Listed here are 13 crystals of space group Pmmm that contain carbon together with their Young's modulus and density. The values were computed with PET-MAD-S 1.6 in UPET.

| crystal | Young's modulus (GPa) | density (g/cm³) |
|---|---|---|
| Ta5AlC6 | 429.35 | 12.779 |
| Zr2CN | 365.10 | 6.841 |
| Ta3NbC4 | 343.63 | 12.736 |
| ZrNb3C4 | 431.52 | 7.442 |
| TiTa5C6 | 381.27 | 12.952 |
| Sc2Cu3Ru3C2 | 188.16 | 7.774 |
| ZrTa3C4 | 369.61 | 12.254 |
| Ti4CN3 | 404.87 | 5.240 |
| Ta5VC6 | 380.67 | 13.206 |
| ZrTi2VC4 | 404.25 | 5.579 |
| Ta3MoC4 | 349.85 | 13.076 |
| Ta5NbC6 | 348.47 | 13.302 |
| Nb8C3N5 | 298.02 | 7.962 |

The highest density in the table is that of Ta5NbC6, at 13.302 g/cm³, and the lowest is that of Ti4CN3, at 5.240 g/cm³. The Young's modulus does not follow the density in any evident way here. For the 7 entries that contain tantalum, the mean density comes to 12.901 g/cm³. The rest of the table averages 6.806 g/cm³.